## Calculated mean nearest-neighbour distance and effective electron mass of crystals that contain oxygen

Below we give the mean nearest-neighbour distance and effective electron mass for 15 crystals that contain oxygen, as calculated with PBE in GPAW 26.7.0.

| crystal | mean nearest-neighbour distance (Å) | electron mass (mₑ) |
|---|---|---|
| HfO2 (Pca2_1) | 2.082 | 2.002 |
| Sr2ZrSnO6 (I4/m) | 2.190 | 0.499 |
| TaSn2BiO6 (Fm-3m) | 2.229 | 0.313 |
| SiO2 (C222_1) | 1.631 | 0.545 |
| Li2PdO2 (Immm) | 1.989 | 0.861 |
| Sn3PO4F3 (R3) | 1.860 | 0.868 |
| W2GeSnO10 (Pm) | 1.857 | 0.744 |
| SbAsO5 (C2/c) | 1.787 | 0.447 |
| Mg4HfSiO8 (C2/m) | 1.919 | 0.418 |
| NaCa4AsO3 (P-6m2) | 2.372 | 0.331 |
| LaAl2BiO6 (R32) | 2.031 | 0.330 |
| HfTiPb2O6 (R3m) | 2.073 | 1.377 |
| LaLuAl2O6 (P-3m1) | 1.962 | 0.383 |
| NaNbO3 (R3m) | 2.009 | 0.866 |
| NaCuO (P4/mmm) | 2.038 | 0.537 |

In this set, the effective electron mass does not follow the mean nearest-neighbour distance in any evident way. With 2.372 Å, NaCa4AsO3 reaches the largest mean nearest-neighbour distance of the set. SiO2 marks the other end with 1.631 Å.